## Calculated band gap on the k-point mesh and net spin moment per atom of crystals of space group P2_1/c

In this section I turn to 15 crystals of space group P2_1/c. Their band gap on the k-point mesh and net spin moment per atom, as listed below, come from calculations with r2SCAN that I carried out in VASP. The atomic positions and cell shapes are those obtained by an earlier relaxation with PBE+U. Gaps under 0.1 eV are given as zero.

```
crystal      gap on the k-point mesh (eV)  net moment per atom (μB)
Ca2NiIrO6                            0.00                     0.050
Rb2MnFeF8                            1.28                     0.083
V2NiP2O10                            0.73                     0.267
VCr2P2O8                             1.13                     0.000
Cr2Cu2Bi2O9                          0.81                     0.000
Co3Sn2O8                             0.00                     0.692
V2NiAs2O8                            0.41                     0.000
Ti2NiP2O10                           2.79                     0.133
La2VCoO6                             0.57                     0.400
Cs2KCoO3                             1.04                     0.000
Rb2KCrO3                             0.94                     0.000
Lu2CrFeO6                            1.26                     0.200
MnS2O6                               1.34                     0.000
Li3MnB2O6                            1.22                     0.000
Co2PdP2O8                            1.02                     0.615
```

Similar band gaps on the k-point mesh do not imply similar net spin moments per atom, as Cs2KCoO3 and Co2PdP2O8 show: 1.04 eV and 1.02 eV in band gap on the k-point mesh, but 0.000 μB and 0.615 μB in net spin moment per atom. The band gap on the k-point mesh gives little indication of the net spin moment per atom here. The two do not appear to be related in any clear way. The 4 crystals that contain cobalt have a mean net spin moment per atom of 0.427 μB, the others one of 0.067 μB.